Below are the maximum atomic spin moment and band gap on the k-point mesh of 11 crystals that contain caesium. We calculated them with r2SCAN, using VASP. Structural relaxation was done first, with PBE+U, not with the method used for the values here. Zero stands for any gap under 0.1 eV.

```
crystal             max. spin moment of an atom (μB)  gap on the k-point mesh (eV)
Cs4ZnNi3F12 (R-3m)                              1.76                          2.87
CsLiCoF4 (P2_1/c)                               2.71                          2.52
Cs2VCuO4 (Cmc2_1)                               0.00                          1.91
Cs4CaCo3F12 (P1)                                2.76                          1.84
Cs2Zn2CoO4 (C2/c)                               2.57                          1.39
CsRbVF5 (Cmcm)                                  1.84                          1.16
Cs4CrSbO5 (Cm)                                  2.74                          1.09
Cs5Mn2FeO6 (I-42d)                              4.21                          0.82
CsMnSn3O8 (Pc)                                  3.79                          0.54
CsRbMn2F8 (P4/nmm)                              3.78                          0.14
Cs2Mn6O13 (C2/m)                                3.12                          0.00
```

The maximum atomic spin moment ranges from 0.00 μB for Cs2VCuO4 to 4.21 μB for Cs5Mn2FeO6. Crystals with a larger maximum atomic spin moment tend to have a smaller band gap on the k-point mesh. The rule is not strict. Compare Cs5Mn2FeO6 and Cs2Mn6O13. Cs5Mn2FeO6 has the larger maximum atomic spin moment, 4.21 μB against 3.12 μB. But its band gap on the k-point mesh, 0.82 eV, is larger than the 0.00 eV of Cs2Mn6O13.